This table holds minimum direct gap, density and volume per atom for 12 crystals of two elements. The values come from MS2 calculations in VASP 6.6.1. Unlike the other columns, the mean atomic mass follows directly from the formula.

| crystal | structure | minimum direct gap (eV) | mean atomic mass (u) | density (g/cm³) | volume per atom (Å³) |
|---|---|---|---|---|---|
| RbI | rock salt | 4.529 | 106.2 | 3.459 | 50.977 |
| KI | CsCl type | 4.423 | 83.0 | 3.490 | 39.487 |
| RbBr | rock salt | 4.943 | 82.7 | 3.286 | 41.786 |
| MgTe | wurtzite | 3.166 | 76.0 | 3.746 | 33.670 |
| CdS | rock salt | 2.188 | 72.2 | 5.935 | 20.211 |
| Mg3Sb2 | P-3m1 | 1.424 | 63.3 | 4.061 | 25.876 |
| Ca2Ge | antifluorite | 0.712 | 50.9 | 2.761 | 30.633 |
| SiGe | Ama2 | 0.797 | 50.4 | 3.909 | 21.394 |
| ZnF2 | rutile | 3.633 | 34.5 | 4.909 | 11.657 |
| NaCl | rock salt | 6.002 | 29.2 | 2.265 | 21.425 |
| SiC | P6_3mc | 3.683 | 20.0 | 3.232 | 10.302 |
| SiO2 | C222_1 | 6.064 | 20.0 | 2.184 | 15.224 |

The volume per atom is largest for RbI (50.977 Å³) and smallest for SiC (10.302 Å³). Volume per atom and mean atomic mass mostly rise together here.

Ca2Ge runs against this: its volume per atom is larger than that of CdS (30.633 Å³ against 20.211 Å³), but its mean atomic mass is lower (50.9 u against 72.2 u). Mean volume per atom: 15.640 Å³ for the 3 crystals that contain silicon, 30.636 Å³ for the rest.